Calculated with PBEsol in GPAW 26.7.0, the volume per atom, minimum optical phonon frequency, density and maximum zone-centre phonon frequency without LO shift of 10 crystals of three elements are collected in the table below.

```
crystal,structure,volume per atom (Å³),min. optical phonon at Γ (cm⁻¹),density (g/cm³),"max. phonon at Γ, no LO shift (cm⁻¹)"
MgAl2Se4,I-42m,24.74,85.0,3.78,412.52
BaPCl,Cc,29.71,59.2,3.80,286.48
K5AgSe3,P-62m,35.48,24.2,2.81,173.79
Na6BiAs,P-6m2,27.69,44.6,3.16,206.80
Ba3GeSe4,P4/mmm,32.54,-140.9,5.11,192.26
CdSiBi2,I-42d,32.85,14.5,7.06,297.67
MgCdSe2,R3m,27.06,41.7,4.52,278.46
SrClF,P4/nmm,19.28,104.2,4.08,308.97
LaLuO3,P2_1/m,14.21,77.2,8.46,548.47
Al2CoPt,Heusler,12.98,165.4,9.85,332.01
```

Crystals with a larger volume per atom mostly have a lower minimum optical phonon frequency, though not in every case. Against the tendency, BaPCl shows a larger volume per atom than MgCdSe2 (29.71 Å³ vs. 27.06 Å³), while its minimum optical phonon frequency is higher (59.2 cm⁻¹ vs. 41.7 cm⁻¹).

Per the usual convention, the table gives imaginary phonon frequencies as negative numbers. Should any appear for a structure, that structure is unstable in the form listed.